### The degree of spin polarisation near the Fermi level, density of states near the Fermi level and maximum atomic spin moment of crystals that contain oxygen

This table gives the degree of spin polarisation near the Fermi level, density of states near the Fermi level and maximum atomic spin moment of 7 crystals that contain oxygen. The figures were calculated, using MS2 within VASP. The geometries used here come from an earlier relaxation with r2SCAN. The column of mean atomic masses needs no calculation, since it comes straight from the formula.

```json
[
  {"crystal": "Ba2MnMoO6", "structure": "Fm-3m", "mean atomic mass (u)": 52, "degree of spin polarisation (%)": 100, "DOS within 0.2 eV of the Fermi level (states/eV per atom)": 0.42, "max. spin moment of an atom (μB)": 1.177},
  {"crystal": "TaV2MoO6", "structure": "R3", "mean atomic mass (u)": 47, "degree of spin polarisation (%)": 48, "DOS within 0.2 eV of the Fermi level (states/eV per atom)": 0.31, "max. spin moment of an atom (μB)": 1.826},
  {"crystal": "MoO2", "structure": "P4_2/mnm", "mean atomic mass (u)": 43, "degree of spin polarisation (%)": 100, "DOS within 0.2 eV of the Fermi level (states/eV per atom)": 0.17, "max. spin moment of an atom (μB)": 1.822},
  {"crystal": "Sr2TiRuO6", "structure": "P4/mmm", "mean atomic mass (u)": 42, "degree of spin polarisation (%)": 63, "DOS within 0.2 eV of the Fermi level (states/eV per atom)": 0.16, "max. spin moment of an atom (μB)": 1.360},
  {"crystal": "VO2", "structure": "rutile", "mean atomic mass (u)": 28, "degree of spin polarisation (%)": 100, "DOS within 0.2 eV of the Fermi level (states/eV per atom)": 0.36, "max. spin moment of an atom (μB)": 1.099},
  {"crystal": "VO2", "structure": "P4_2/mnm", "mean atomic mass (u)": 28, "degree of spin polarisation (%)": 100, "DOS within 0.2 eV of the Fermi level (states/eV per atom)": 0.37, "max. spin moment of an atom (μB)": 1.098},
  {"crystal": "TiAlO3", "structure": "R3c", "mean atomic mass (u)": 25, "degree of spin polarisation (%)": 100, "DOS within 0.2 eV of the Fermi level (states/eV per atom)": 0.55, "max. spin moment of an atom (μB)": 0.935}
]
```

As a general trend, a crystal with a larger maximum atomic spin moment tends to have a higher mean atomic mass too. One case running against this is MoO2, whose maximum atomic spin moment (1.822 μB) exceeds that of Ba2MnMoO6 (1.177 μB) while its mean atomic mass (43 u) is lower than that of Ba2MnMoO6 (52 u). The mean maximum atomic spin moment is 1.608 μB among the 3 crystals that contain molybdenum and 1.123 μB among those that do not. Whether all of these crystals can be made is not something these calculations reveal, and some exist only on paper.